Results for crystals with the wurtzite structure: minimum direct gaps

The values below are minimum direct gaps of 11 crystals with the wurtzite structure, computed with PBE as implemented in Elk. Before these calculations, all structures had been relaxed with r2SCAN. Values of mean atomic mass follow from each formula and are not outputs of the calculations.

```
crystal	mean atomic mass (u)	minimum direct gap (eV)
BAs	43	2.2
GaN	42	2.0
BP	21	2.7
AlN	20	4.2
SiC	20	4.0
CdSe	96	0.6
ZnS	49	2.2
GaP	50	1.4
ZnO	41	0.8
InP	73	0.6
BN	12	8.3
```

The series BN 8.3 eV, BP 2.7 eV, BAs 2.2 eV changes only one element, down its group, and the minimum direct gap decreases each time. As a tendency, minimum direct gap and mean atomic mass move in opposite directions across these crystals.

Against this tendency, ZnS combines a larger minimum direct gap than ZnO (2.2 eV against 0.8 eV) with a mean atomic mass that is higher (49 u against 41 u). Averaged over the 3 crystals that contain nitrogen, the minimum direct gap is 4.8 eV, compared with 1.8 eV for the rest.